Table of formation energy, minimum optical phonon frequency, maximum zone-centre phonon frequency without LO shift and mean nearest-neighbour distance for crystals of space group Pm-3m

The table below lists the formation energy, minimum optical phonon frequency, maximum zone-centre phonon frequency without LO shift and mean nearest-neighbour distance of 17 crystals of space group Pm-3m, as calculated with SevenNet-0 in SevenNet 0.13.0.

| crystal | formation energy (eV/atom) | min. optical phonon at Γ (cm⁻¹) | max. phonon at Γ, no LO shift (cm⁻¹) | mean nearest-neighbour distance (Å) |
|---|---|---|---|---|
| BaCa3O | -0.9430 | -231 | 182 | 2.85 |
| Mg3PbF8 | -3.0030 | -193 | 461 | 2.25 |
| Zn3SbAs | 0.2759 | -126 | 300 | 2.63 |
| Ge4Te3Se | -0.1216 | -117 | 83 | 2.97 |
| Sc3TiN4 | -1.9016 | -109 | 439 | 2.22 |
| TiPd3Si8 | -0.2229 | -46 | 246 | 2.50 |
| CoNi3Pt8 | 0.2214 | -41 | 248 | 2.49 |
| CoPd3Si8 | -0.3344 | 11 | 363 | 2.36 |
| Mg3ZnSe4 | -1.0144 | 40 | 204 | 2.74 |
| Fe13Si3 | -0.2586 | 59 | 338 | 2.44 |
| Cr3GaN | -0.3624 | 61 | 611 | 2.07 |
| Sr3InO | -1.3990 | 77 | 251 | 2.82 |
| TaNb3C4 | -0.5579 | 77 | 489 | 2.25 |
| Sr3PbF8 | -3.5363 | 80 | 332 | 2.54 |
| Ca3SnO | -1.6671 | 92 | 236 | 2.62 |
| V4N | -0.6349 | 103 | 529 | 2.10 |
| Li3IrN | 0.4876 | 125 | 806 | 2.09 |

The maximum zone-centre phonon frequencies without LO shift roughly run against the mean nearest-neighbour distances, with the lower maximum zone-centre phonon frequencies without LO shift found mostly among the crystals of larger mean nearest-neighbour distance. A counterexample is Zn3SbAs, whose mean nearest-neighbour distance (2.63 Å) is larger than that of TiPd3Si8 (2.50 Å) but whose maximum zone-centre phonon frequency without LO shift (300 cm⁻¹) is higher than the value for TiPd3Si8 (246 cm⁻¹). Sr3InO and Ca3SnO likewise depart from the tendency. The mean nearest-neighbour distance of Sr3InO is larger (2.82 Å versus 2.62 Å), but its maximum zone-centre phonon frequency without LO shift of 251 cm⁻¹ is higher than the 236 cm⁻¹ obtained for Ca3SnO. The mean nearest-neighbour distances range from 2.07 Å for Cr3GaN to 2.97 Å for Ge4Te3Se. In the table of phonon frequencies, negative values denote imaginary frequencies. Their presence indicates that the structure is not stable in this form.